# Data on maximum shift of a host atom and maximum gap near the Fermi level for cadmium interstitials

Using the unnamed code at the PBEsol level, we calculated the maximum shift of a host atom and maximum gap near the Fermi level of 9 cadmium interstitials. The table summarizes the results.

```
crystal     crystal structure                                                                        defect  max. shift of a host atom (Å)  max. gap near the Fermi level (eV)
Cd3Hg3Te5S                 Cm                                             Cd interstitial, cell of 37 atoms                           3.04                                0.29
Cd5HgSe5S                  R3                                             Cd interstitial, cell of 25 atoms                           2.66                                0.59
CdHClO                 P6_3mc                                             Cd interstitial, cell of 33 atoms                           2.24                                1.07
Zn3Cd4SeS6                R3m                                             Cd interstitial, cell of 43 atoms                           2.23                                0.67
CdBiBrO2               P2_1/m                                             Cd interstitial, cell of 31 atoms                           0.62                                1.11
In2CdTe4                  I-4                                             Cd interstitial, cell of 36 atoms                           0.39                                0.61
Cd2SiGeO6                  R3                                             Cd interstitial, cell of 41 atoms                           0.36                                1.57
CdSe                   Cmc2_1  Cd interstitial, −0.8% biaxial strain in the (11-20) plane, cell of 33 atoms                           0.19                                0.29
CdTe                 wurtzite                                             Cd interstitial, cell of 37 atoms                           0.13                                0.26
```

The maximum gap near the Fermi level varies without a discernible dependence on the maximum shift of a host atom. The maximum gap near the Fermi level spans from 0.26 eV for the Cd interstitial in CdTe to 1.57 eV for the Cd interstitial in Cd2SiGeO6.